For this table we calculated the surface energy and density of states near the Fermi level of 8 films with (10-10) faces, using PBE as implemented in CP2K.

```
crystal          crystal structure    film  surface energy (J/m²)  DOS within 0.2 eV of the Fermi level (states/eV per atom)
RhBi(10-10)              NiAs type  10.9 Å                  0.750                                                      0.498
LaInPt(10-10)                P-62m  13.4 Å                  1.070                                                      0.771
Lu(10-10)                      hcp  15.2 Å                  1.089                                                      1.706
Pd6SiGe2(10-10)              P-62m  17.4 Å                  1.255                                                      0.265
Pt2Ge(10-10)                 P-62m  11.8 Å                  1.262                                                      0.322
FeGe(10-10)                 P6/mmm   5.7 Å                  1.427                                                      0.643
TiPdGe(10-10)                P-62m   9.6 Å                  1.689                                                      0.874
NbN(10-10)               NiAs type  10.2 Å                  2.278                                                      0.493
```

In this table, density of states near the Fermi level and surface energy do not appear to be related in any clear way. If you sort by surface energy, NbN(10-10) comes out on top with 2.278 J/m², while RhBi(10-10) sits at the bottom with 0.750 J/m². Similar density of states near the Fermi level does not guarantee similar surface energy: RhBi(10-10) has 0.498 states/eV per atom and 0.750 J/m², while NbN(10-10) has 0.493 states/eV per atom and 2.278 J/m².